The Debye temperature and lattice parameter b of crystals of space group Pm that contain nitrogen

Using tblite 0.8.0 and GFN1-xTB, we obtained the Debye temperature and lattice parameter b of 8 crystals of space group Pm that contain nitrogen, listed in the table that follows.

| crystal | elastic Debye temperature (K) | b (Å) |
|---|---|---|
| Si5SnN8 | 645 | 2.9819 |
| Si5PbN8 | 543 | 3.0375 |
| ZrSi4GeN8 | 519 | 3.0810 |
| Al4AsP2N | 416 | 3.8312 |
| Ga3SbN4 | 339 | 3.2552 |
| AlGa5As5N | 295 | 3.9681 |
| Ga2In2AsN3 | 282 | 3.6780 |
| Ga3BiN4 | 278 | 3.3582 |

Si5SnN8 has the highest Debye temperature in the table, at 645 K, and Ga3BiN4 has the lowest Debye temperature, at 278 K. Crystals with a higher Debye temperature tend to have a smaller lattice parameter b, though not necessarily without exceptions. One exception is given by Al4AsP2N and Ga3BiN4: the Debye temperature is higher for Al4AsP2N (416 K) than for Ga3BiN4 (278 K), while the lattice parameter b is larger for Al4AsP2N (3.8312 Å) than for Ga3BiN4 (3.3582 Å). The mean Debye temperature is 569 K among the 3 entries that contain silicon and 322 K among those that do not.